This table contains 12 crystals that contain tin. Their transverse speed of sound, band gap and longitudinal speed of sound were computed with r2SCAN in the unnamed code.

| crystal | structure | transverse speed of sound (km/s) | band gap (eV) | longitudinal speed of sound (km/s) |
|---|---|---|---|---|
| AuSn | NiAs type | 1.41 | 0.0 | 3.188 |
| InAu2Sn | P-6m2 | 1.40 | 0.0 | 3.190 |
| PtSn | NiAs type | 1.95 | 0.0 | 4.044 |
| ZnAg2SnS4 | I-42m | 1.94 | 0.7 | 4.237 |
| ZnCuAgSnS4 | I-4 | 2.25 | 0.3 | 4.645 |
| BaSnO3 | cubic perovskite | 3.79 | 1.6 | 6.422 |
| Ba2TiSnO6 | Fm-3m | 4.03 | 3.4 | 6.860 |
| Ge3Sn3N8 | Imm2 | 4.22 | 0.9 | 7.284 |
| SiGe2Sn3N8 | Cm | 4.40 | 1.1 | 7.585 |
| Si2GeSn3N8 | Cm | 4.33 | 1.6 | 7.745 |
| Si3Sn3N8 | Imm2 | 4.40 | 2.0 | 7.999 |
| Si4SnC5 | P3m1 | 6.21 | 1.1 | 9.959 |

Crystals with a larger band gap tend to have a higher longitudinal speed of sound as well. One departure is seen for Ba2TiSnO6, whose band gap of 3.4 eV is larger than the 1.1 eV of Si4SnC5, while its longitudinal speed of sound of 6.860 km/s is lower than the 9.959 km/s of Si4SnC5.